Volume per atom, bulk modulus and transverse speed of sound of crystals that contain silicon

For 17 crystals that contain silicon, we calculated the volume per atom, bulk modulus and transverse speed of sound. The calculations used GFN1-xTB and were carried out in tblite.

| crystal | volume per atom (Å³) | bulk modulus (GPa) | transverse speed of sound (km/s) |
|---|---|---|---|
| Si3C5 (P-43m) | 9.65 | 252.16 | 7.444 |
| Si4PbC5 (R3m) | 12.32 | 179.96 | 4.710 |
| NbSi3C4 (P-4m2) | 11.95 | 169.93 | 4.559 |
| Co3PtSi4 (Pm) | 13.34 | 165.77 | 2.985 |
| Co6PdPtSi8 (R3) | 12.42 | 157.45 | 2.701 |
| Si5Ge4SnC2 (Cm) | 18.96 | 92.20 | 3.277 |
| Si3Sn (C2/m) | 23.90 | 83.64 | 3.209 |
| Si5GeSn2 (Amm2) | 24.50 | 78.57 | 2.829 |
| Si2Sn (I4_1/amd) | 25.01 | 76.85 | 2.849 |
| Si5Sn3 (Pm) | 25.47 | 73.85 | 2.663 |
| Si5Sn3 (Cmm2) | 24.53 | 73.12 | 2.360 |
| Si6SnPb (P-42m) | 25.19 | 72.51 | 2.651 |
| Si2GeSn (Fmm2) | 25.94 | 72.15 | 2.365 |
| SiGe3Sn2 (Cmc2_1) | 26.14 | 70.64 | 2.296 |
| Si3Ge5SnPb (P1) | 25.42 | 69.75 | 2.490 |
| SiSn (P6_3mc) | 27.54 | 63.69 | 2.136 |
| Si3GeSn4 (Cm) | 27.42 | 60.77 | 2.056 |

At the top of the transverse speed of sound scale sits Si3C5, with 7.444 km/s. At the bottom sits Si3GeSn4, with 2.056 km/s. Crystals with a higher bulk modulus tend to have a higher transverse speed of sound as well.

Co3PtSi4 and Si5Ge4SnC2 go against this tendency. Co3PtSi4 has the higher bulk modulus, 165.77 GPa against 92.20 GPa. Yet its transverse speed of sound is lower, 2.985 km/s against 3.277 km/s. Co6PdPtSi8 and Si3Sn also go against the trend. Co6PdPtSi8 has the higher bulk modulus, at 157.45 GPa against 83.64 GPa. Yet its transverse speed of sound of 2.701 km/s is lower than the 3.209 km/s of Si3Sn. The 4 crystals that contain carbon have a mean transverse speed of sound of 4.998 km/s. The others average 2.584 km/s.